For 12 crystals that contain gallium, the effective electron mass and effective hole mass were computed with GLLB-SC. The program used was GPAW. The table summarises the results. The geometry of each crystal was fixed in advance by a relaxation with r2SCAN.

```json
[
  {"crystal": "GaB3N4 (P-43m)", "electron mass (mₑ)": 0.498, "hole mass (mₑ)": 0.713},
  {"crystal": "GaBN2 (P3m1)", "electron mass (mₑ)": 0.468, "hole mass (mₑ)": 0.697},
  {"crystal": "GaAlN2 (Pca2_1)", "electron mass (mₑ)": 0.273, "hole mass (mₑ)": 0.689},
  {"crystal": "Al2GaN3 (C222)", "electron mass (mₑ)": 0.286, "hole mass (mₑ)": 0.651},
  {"crystal": "Ga7BN8 (Pm)", "electron mass (mₑ)": 0.225, "hole mass (mₑ)": 0.566},
  {"crystal": "AgGaS2 (I-42d)", "electron mass (mₑ)": 0.180, "hole mass (mₑ)": 0.547},
  {"crystal": "Ga2TeSeS (Cc)", "electron mass (mₑ)": 0.417, "hole mass (mₑ)": 0.539},
  {"crystal": "NaGaTe2 (I-42d)", "electron mass (mₑ)": 0.299, "hole mass (mₑ)": 0.477},
  {"crystal": "Ga2HgSe4 (I-4)", "electron mass (mₑ)": 0.139, "hole mass (mₑ)": 0.301},
  {"crystal": "Ga2BP3 (Imm2)", "electron mass (mₑ)": 0.348, "hole mass (mₑ)": 0.258},
  {"crystal": "Ga2AsP (R3m)", "electron mass (mₑ)": 0.111, "hole mass (mₑ)": 0.180},
  {"crystal": "GaAs (wurtzite)", "electron mass (mₑ)": 0.047, "hole mass (mₑ)": 0.126}
]
```

- Among these crystals, the effective hole mass is largest for GaB3N4 and smallest for GaAs, with values of 0.713 mₑ and 0.126 mₑ respectively.
- There is a general tendency for the effective electron mass to be larger where the effective hole mass is larger.
- Not every crystal fits this picture. For GaAlN2 the effective hole mass is 0.689 mₑ, which is larger than the 0.539 mₑ of Ga2TeSeS, but for Ga2TeSeS the effective electron mass is 0.417 mₑ, and that of GaAlN2, 0.273 mₑ, is smaller.
- The 5 crystals that contain nitrogen have a mean effective hole mass of 0.663 mₑ, while the others have a mean of 0.347 mₑ.
- Although GaBN2 and GaAlN2 have almost equal effective hole mass, 0.697 mₑ and 0.689 mₑ, their values of effective electron mass are clearly different, 0.468 mₑ and 0.273 mₑ.